## Calculated ionisation energy, minimum direct gap and electron affinity of sheets that contain indium

The table lists the ionisation energy, minimum direct gap and electron affinity of 6 sheets that contain indium, calculated with PBE+D3 in VASP. The geometry of each crystal was taken from a previous relaxation with PBE+D3(BJ).

| crystal | form | ionisation energy (eV) | minimum direct gap (eV) | electron affinity (eV) |
|---|---|---|---|---|
| InTe | turned 180°, Te over a hollow | 4.958 | 1.01 | 4.0 |
| InSe | 3 layers | 5.481 | 0.88 | 4.7 |
| InCuP2Se6 | 2 layers | 5.647 | 0.81 | 4.8 |
| In3Se2S | 2 layers | 5.745 | 1.25 | 4.6 |
| GaInSeS | single layer | 5.831 | 1.36 | 4.5 |
| LiInI2Br2 | single layer | 6.673 | 1.76 | 5.0 |

Crystals with a larger minimum direct gap tend to have a higher ionisation energy as well, though not without exception. The trend does not hold for InTe and InCuP2Se6. Although InTe has the larger minimum direct gap, 1.01 eV compared with 0.81 eV, its ionisation energy of 4.958 eV is lower than that of InCuP2Se6, 5.647 eV. With 1.76 eV, the minimum direct gap of LiInI2Br2 is the largest in the table. The minimum direct gap of InCuP2Se6, 0.81 eV, is the smallest.